Point defects in crystals that contain oxygen: maximum gap near the Fermi level and maximum atomic spin moment

Each row is one of 6 point defects in crystals that contain oxygen. The columns give the maximum gap near the Fermi level and maximum atomic spin moment. These were calculated in VASP with PBE.

```
crystal      crystal structure                                                                defect  max. gap near the Fermi level (eV)  max. spin moment of an atom (μB)
ZrHf3O8                   Pmm2                                            Nb-doped, cell of 24 atoms                                3.32                              0.74
In4SiGe3O14               R-3m                                            Ga-doped, cell of 44 atoms                                1.11                              0.07
MgZnO2                    P3m1  Ag-doped, +0.8% biaxial strain in the (0001) plane, cell of 36 atoms                                1.27                              0.27
Lu2TaNbO8                   P2                                             P-doped, cell of 24 atoms                                1.46                              0.31
Sr5ZrTi4O15               R-3m                            Ti vacancy (site 1 of 2), cell of 24 atoms                                2.15                              0.49
SiO2                     I-42d                             close pair of N dopants, cell of 24 atoms                                3.58                              0.62
```

The maximum atomic spin moment is largest for Nb-doped ZrHf3O8 (0.74 μB) and smallest for Ga-doped In4SiGe3O14 (0.07 μB). The maximum gap near the Fermi level and the maximum atomic spin moment tend to rise together. A larger maximum gap near the Fermi level mostly goes with a larger maximum atomic spin moment. SiO2 (close pair of N dopants) is an exception. Its maximum gap near the Fermi level is larger than that of Nb-doped ZrHf3O8 (3.58 eV against 3.32 eV). But its maximum atomic spin moment is smaller: 0.62 μB against 0.74 μB.